Crystals that contain nickel: net spin moment per atom, density of states near the Fermi level and degree of spin polarisation near the Fermi level

The following 9 crystals that contain nickel are listed with their net spin moment per atom, density of states near the Fermi level and degree of spin polarisation near the Fermi level, as calculated with PBE in the program Quantum ESPRESSO 7.5. The mean atomic mass follows from the formula alone and does not come from the calculations.

```
crystal            mean atomic mass (u)  net moment per atom (μB)  DOS within 0.2 eV of the Fermi level (states/eV per atom)  degree of spin polarisation (%)
Ni2Pd (P6_3/mmc)                   74.6                       0.6                                                        2.0                               78
Ni5Au2 (C2/m)                      98.2                       0.4                                                        1.7                               79
NiPd (P4/mmm)                      82.6                       0.5                                                        1.7                               78
MnFe2Ni (P4mm)                     56.3                       0.9                                                        1.2                               18
Fe2Ni3Au3 (P-4m2)                 109.8                       1.0                                                        1.1                               75
Co3NiCu (Imm2)                     59.8                       1.1                                                        1.0                               68
CoNiCuSn (P2_1/m)                  75.0                       0.3                                                        1.0                               51
CaNiPI (R3m)                       64.2                       0.1                                                        0.8                               12
MnAlNi (P6_3/mmc)                  46.9                       1.1                                                        0.6                               43
```

Of the crystals in the table, Ni2Pd has the highest density of states near the Fermi level at 2.0 states/eV per atom, and MnAlNi has the lowest, at 0.6 states/eV per atom. There is a tendency for a higher density of states near the Fermi level to go with a higher degree of spin polarisation near the Fermi level. The trend does not hold everywhere. Compared with Co3NiCu, MnFe2Ni has a higher density of states near the Fermi level (1.2 states/eV per atom against 1.0 states/eV per atom), but its degree of spin polarisation near the Fermi level is lower (18 % against 68 %).